Computed band gaps: crystals that contain tellurium

This table holds calculated band gaps of 9 crystals that contain tellurium. Method: revPBE+D3(BJ), program: Quantum ESPRESSO 7.5. Before these calculations, each structure was relaxed with PBE+D3(BJ). The atomic mass column is taken from the chemical formula alone.

```
crystal                band gap (eV)  mean atomic mass (u)
TeO2 (Pbca)                    2.134                  53.2
Ge2Sn2TeSe3S4 (P3m1)           0.000                  73.0
AlGa2In9Te3Se9 (P31m)          0.527                  95.6
As8Te9 (R-3m)                  0.000                 102.8
Bi2Sb2Te2Se3S (Pm)             0.253                 118.6
In2Te3 (R-3m)                  0.000                 122.5
Sb2Te3 (R-3m)                  0.000                 125.3
Bi2Sb2Te3Se3 (Pm)              0.227                 128.1
Bi2Te3 (R-3m)                  0.286                 160.2
```

In this table the band gap and the mean atomic mass show no clear relation.